**Calculated elastic constant C44 and elastic constant C12 of crystals that contain gallium**

Calculations with PET-OMat-S in UPET 0.3.1 gave the elastic constant C44 and elastic constant C12 of 13 crystals that contain gallium, which the table reports.

```
crystal              C44 (GPa)  C12 (GPa)
Ga5Mo2 (P4/mbm)             45     287.65
GaAlN2 (P4/mmm)            229       9.12
Ga4NiIr3 (Im-3m)            70     189.30
Sr2GaAsN4 (P4mm)            49     138.04
AlGa3InN5 (R3m)            107     131.35
Mn3Ga2InNi6 (P-3m1)         32     111.83
AlGa3SbAs3 (P3m1)           27      34.01
Y2Sc2GaN5 (R3m)             72     128.29
Al5GaN6 (R3)               109     122.32
AlGa2B3N6 (P3m1)           121     171.56
MnCr3AlGa (P4mm)           103     100.77
GaTlBi2 (P3m1)              11      22.75
YAl2GaN4 (P3m1)              9      81.46
```

The elastic constant C12 and the elastic constant C44 appear unrelated in these data. The elastic constant C12 ranges from 9.12 GPa for GaAlN2 to 287.65 GPa for Ga5Mo2.